The following table holds the Debye temperature and band gap of 9 crystals of space group I-4. The values come from calculations in the unnamed code with PBEsol.

| crystal | elastic Debye temperature (K) | band gap (eV) |
|---|---|---|
| HfGe2SnO8 | 481.87 | 2.4 |
| AlCu2BSe4 | 335.97 | 1.4 |
| Al5Sb4As | 296.92 | 1.1 |
| Al4GaSb5 | 275.57 | 1.0 |
| ZnCuAgGeS4 | 301.87 | 0.3 |
| GaInAg2Te4 | 173.79 | 0.2 |
| CuAgHgSnSe4 | 182.96 | 0.0 |
| ZnCu2GeSe4 | 274.48 | 0.0 |
| BeCu2GeTe4 | 250.05 | 0.0 |

- The band gap and the Debye temperature tend to rise together: where the band gap is larger, the Debye temperature is mostly higher as well.
- GaInAg2Te4 and ZnCu2GeSe4 depart from this tendency. The band gap of GaInAg2Te4 is larger (0.2 eV against 0.0 eV), but its Debye temperature is lower (173.79 K against 274.48 K).
- Splitting the table gives 5 crystals that contain copper, with a mean band gap of 0.3 eV. The other crystals average 1.2 eV.